We ran PBEsol calculations in Quantum ESPRESSO 7.5 for 10 crystals of space group R3m and report their band gap and formation energy in the following table. Unlike the other columns, the mean atomic mass is simply worked out from the formula.

| crystal | mean atomic mass (u) | band gap (eV) | formation energy (eV/atom) |
|---|---|---|---|
| GaIn4Sb2P3 | 86.5 | 0.00 | -0.0857 |
| Ge5Sn2C | 76.6 | 0.00 | 0.3148 |
| AlIn3BiAs3 | 100.6 | 0.00 | -0.1050 |
| Ga4InSb4As | 95.6 | 0.00 | -0.1083 |
| Ge3Sn2Pb2C | 110.2 | 0.00 | 0.5259 |
| YSc3Al3N7 | 28.8 | 0.20 | -1.6497 |
| Hg6Pb2Te6SeS | 155.9 | 0.27 | -0.1100 |
| Zn8TeSe7 | 75.2 | 0.37 | -0.6176 |
| Cd3PbSe4 | 107.5 | 0.88 | -0.4698 |
| Al3GaIn3P7 | 50.9 | 0.92 | -0.3659 |

For the 3 entries that contain selenium, the band gap averages 0.51 eV. The remaining entries average 0.16 eV. As a rule, the formation energy tends to be lower where the band gap is larger. An example that does not fit is Al3GaIn3P7, whose band gap (0.92 eV) is larger than that of YSc3Al3N7 (0.20 eV), although its formation energy (-0.3659 eV/atom) is higher than that of YSc3Al3N7 (-1.6497 eV/atom). Calculations of this kind do not show whether all of these crystals can be made, and some of them exist only on paper.